This table reports calculated minimum optical phonon frequency and mean nearest-neighbour distance for 11 crystals of two elements. All values come from PBEsol calculations performed in Quantum ESPRESSO 7.5.

```
crystal	min. optical phonon at Γ (cm⁻¹)	mean nearest-neighbour distance (Å)
ScIr3 (Cu3Au type)	130.59	2.75
LiIn (Fd-3m)	132.52	2.93
ZnPt3 (Cu3Au type)	113.17	2.74
Li2Pd (P6/mmm)	-103.66	2.50
Li2Sc (I4/mmm)	234.35	2.87
BaO (P6_3/mmc)	77.19	2.61
TiO2 (C2/m)	120.18	1.85
SnS (Pnma)	36.57	2.63
Ti3Hg (Pm-3n)	93.53	2.64
CaAl2 (I4/mmm)	172.86	2.91
FePt3 (Cu3Au type)	110.45	2.73
```

Crystals with a higher minimum optical phonon frequency tend to have a larger mean nearest-neighbour distance as well, although the trend is not without exceptions. TiO2 and SnS go against this tendency. TiO2 has the higher minimum optical phonon frequency of the two (120.18 cm⁻¹ against 36.57 cm⁻¹). Yet its mean nearest-neighbour distance is smaller: 1.85 Å against 2.63 Å. LiIn shows the largest mean nearest-neighbour distance in the set, 2.93 Å, while the smallest mean nearest-neighbour distance, 1.85 Å, is found for TiO2. The phonon frequencies are tabulated with imaginary values given as negative numbers. Any such value means that the structure, in this form, is not stable.